Table of point defects in crystals that contain antimony with their distance to the site's neighbours, change in volume per atom and substitution energy

Calculations with PBE+D3(BJ), run in CP2K, provide the distance to the site's neighbours, change in volume per atom and substitution energy of the 7 point defects in crystals that contain antimony in the table below.

| crystal | crystal structure | defect | mean distance to neighbours (Å) | change in volume (%) | substitution energy (eV) |
|---|---|---|---|---|---|
| Sb4Te5Se | R-3m | Pb-doped, cell of 30 atoms | 3.11 | 0.31 | -0.20 |
| In2BiSbTe6 | Cm | Cd-doped, cell of 30 atoms | 3.02 | -0.88 | 0.27 |
| In3Sb2P | P3m1 | Sn-doped, cell of 24 atoms | 2.78 | 1.06 | 0.49 |
| Ga3Sb2As | Imm2 | In-doped, cell of 30 atoms | 2.74 | 1.34 | 0.18 |
| Al2SbAs | P-4m2 | Ge-doped, cell of 32 atoms | 2.64 | 0.67 | 1.28 |
| Ga3SbAs2 | I-4m2 | Zn-doped, cell of 30 atoms | 2.47 | -0.88 | 0.49 |
| Al2GaSb3 | P3m1 | Si-doped, cell of 24 atoms | 2.44 | -2.26 | 0.88 |

The substitution energy ranges from -0.20 eV for Pb-doped Sb4Te5Se to 1.28 eV for Ge-doped Al2SbAs. The distance to the site's neighbours and the substitution energy tend to move in opposite directions: a larger distance to the site's neighbours usually comes with a lower substitution energy. Cd-doped In2BiSbTe6 runs against this tendency: its distance to the site's neighbours is larger than that of In-doped Ga3Sb2As (3.02 Å against 2.74 Å), yet its substitution energy is higher (0.27 eV against 0.18 eV). The defects are neutral, and their energies refer to atoms exchanged with the pure elements.